This table contains 8 crystals of space group C2/m that contain oxygen with their band gap and effective electron mass, calculated with r2SCAN in VASP.

```json
[
  {"crystal": "LaLuO3", "band gap (eV)": 4.28, "electron mass (mₑ)": 1.245},
  {"crystal": "Mg2P2O7", "band gap (eV)": 6.38, "electron mass (mₑ)": 0.471},
  {"crystal": "MoPb2O5", "band gap (eV)": 3.07, "electron mass (mₑ)": 1.050},
  {"crystal": "MgMnO2", "band gap (eV)": 2.18, "electron mass (mₑ)": 0.379},
  {"crystal": "GaCuSiO4", "band gap (eV)": 0.30, "electron mass (mₑ)": 1.188},
  {"crystal": "La2YAlO6", "band gap (eV)": 4.44, "electron mass (mₑ)": 1.172},
  {"crystal": "Li2LaAlO4", "band gap (eV)": 3.27, "electron mass (mₑ)": 0.563},
  {"crystal": "Y4Hf2TiSnO14", "band gap (eV)": 3.55, "electron mass (mₑ)": 1.812}
]
```

Effective electron mass: maximum 1.812 mₑ for Y4Hf2TiSnO14, minimum 0.379 mₑ for MgMnO2. Band gap and effective electron mass show no clear relation in this table.